Crystals that contain titanium: mean nearest-neighbour distance, Debye temperature and minimum optical phonon frequency

For 9 crystals that contain titanium I ran MACE-MPA-0 calculations in MACE. The table shows the resulting mean nearest-neighbour distance, Debye temperature and minimum optical phonon frequency.

| crystal | mean nearest-neighbour distance (Å) | elastic Debye temperature (K) | min. optical phonon at Γ (cm⁻¹) |
|---|---|---|---|
| ZrTi2MoC4 (C2/m) | 2.164 | 794.69 | 87 |
| HfTi2NbN4 (P4/mmm) | 2.142 | 586.85 | 83 |
| Ti2TaNbO8 (C2/m) | 2.011 | 535.08 | -55 |
| HfTiSn2O8 (P-1) | 2.021 | 531.79 | 78 |
| TiNbAl2 (Cmmm) | 2.785 | 462.24 | 119 |
| TiMo3 (R-3m) | 2.727 | 414.31 | 177 |
| Ti3NbSi2Ge2 (Pmmm) | 2.611 | 389.51 | 36 |
| TiTaRu2 (Heusler) | 2.701 | 302.27 | 145 |
| Ti2CoCu (P4/mmm) | 2.605 | 252.82 | 58 |

Of all the entries, TiMo3 comes out with the highest minimum optical phonon frequency (177 cm⁻¹), while the lowest minimum optical phonon frequency belongs to Ti2TaNbO8 (-55 cm⁻¹). The minimum optical phonon frequency and the mean nearest-neighbour distance follow each other fairly well: a higher minimum optical phonon frequency mostly means a larger mean nearest-neighbour distance, with some exceptions. I'd point to HfTi2NbN4 and Ti3NbSi2Ge2 as one exception. The minimum optical phonon frequency is 83 cm⁻¹ for HfTi2NbN4 and 36 cm⁻¹ for Ti3NbSi2Ge2, while the mean nearest-neighbour distance is 2.142 Å for HfTi2NbN4 and 2.611 Å for Ti3NbSi2Ge2, so the mean nearest-neighbour distance of HfTi2NbN4 is smaller despite its higher minimum optical phonon frequency. Taking only the 4 crystals that contain niobium, the average minimum optical phonon frequency is 46 cm⁻¹. The remaining crystals average 109 cm⁻¹.

The negative values in the phonon table are imaginary frequencies, written with a minus sign by convention. They tell me the structure is unstable in this form.